# Computed values of density of states near the Fermi level, work function and surface energy for films with (001) faces

The following table gives the calculated density of states near the Fermi level, work function and surface energy of 13 films with (001) faces. The calculations were carried out with PBE in VASP.

```
crystal       crystal structure    film  DOS within 0.2 eV of the Fermi level (states/eV per atom)  work function (eV)  surface energy (J/m²)
TiNbO4(001)              P2_1/c   7.6 Å                                                       0.38               4.044                   1.10
YO(001)               rock salt   9.6 Å                                                       0.45               3.232                   0.74
V2B3(001)                  Cmcm   6.0 Å                                                       0.48               4.766                   3.66
Cu(001)                     fcc   7.3 Å                                                       0.31               4.470                   1.45
Ti2C(001)                 Fd-3m   6.5 Å                                                       0.78               3.798                   1.92
VAs(001)                   Pnma   9.4 Å                                                       0.94               4.622                   1.68
CaAg(001)                  Cmcm   7.0 Å                                                       0.55               3.248                   0.64
Zr2Hf3(001)                C2/m   7.2 Å                                                       1.45               3.641                   1.70
Nb3Mo4(001)                C2/m  21.3 Å                                                       0.73               3.609                   2.90
Cs2Mo(001)                 Pnma  12.6 Å                                                       0.94               1.969                   0.14
Al9Ir2(001)              P2_1/c   4.4 Å                                                       0.50               4.410                   1.58
Fe2CoNi(001)               Cmcm   8.2 Å                                                       0.94               4.715                   2.01
Ti2NbN3(001)             I4/mmm   6.5 Å                                                       0.36               3.075                   1.32
```

The surface energy tends to be higher where the work function is larger. Comparison of Cu(001) with Nb3Mo4(001) shows a departure from this pattern. The work function of Cu(001) is larger (4.470 eV compared with 3.609 eV), whereas its surface energy is lower (1.45 J/m² compared with 2.90 J/m²). At one end of the range lies V2B3(001), with a work function of 4.766 eV, and at the other end lies Cs2Mo(001), with a work function of 1.969 eV.